### Calculated Fermi velocity and mean nearest-neighbour distance for crystals that contain aluminium

Using LDA in the unnamed plane-wave code, the Fermi velocity and mean nearest-neighbour distance were calculated for 8 crystals that contain aluminium, and the results are tabulated below.

```
crystal            mean Fermi velocity (×10⁵ m/s)  mean nearest-neighbour distance (Å)
MnAlCo2 (Heusler)                           1.489                                 2.41
AlFe2Mo (Heusler)                           1.891                                 2.48
AlAuO2 (P4/mmm)                             2.069                                 1.99
Ti2AlMo (Heusler)                           3.153                                 2.70
Al2CoNi (P4/mmm)                            3.963                                 2.43
AlRu (CsCl type)                            5.828                                 2.56
AlCuTe2 (Amm2)                              8.906                                 2.64
AlAgTe2 (Amm2)                              9.452                                 2.74
```

Where the Fermi velocity is higher, the mean nearest-neighbour distance is mostly larger too. For AlRu and Ti2AlMo the order is different: AlRu has the higher Fermi velocity (5.828 ×10⁵ m/s versus 3.153 ×10⁵ m/s), while its mean nearest-neighbour distance (2.56 Å) is smaller than that of Ti2AlMo (2.70 Å). AlAgTe2 has the largest mean nearest-neighbour distance (2.74 Å), while AlAuO2 has the smallest mean nearest-neighbour distance (1.99 Å).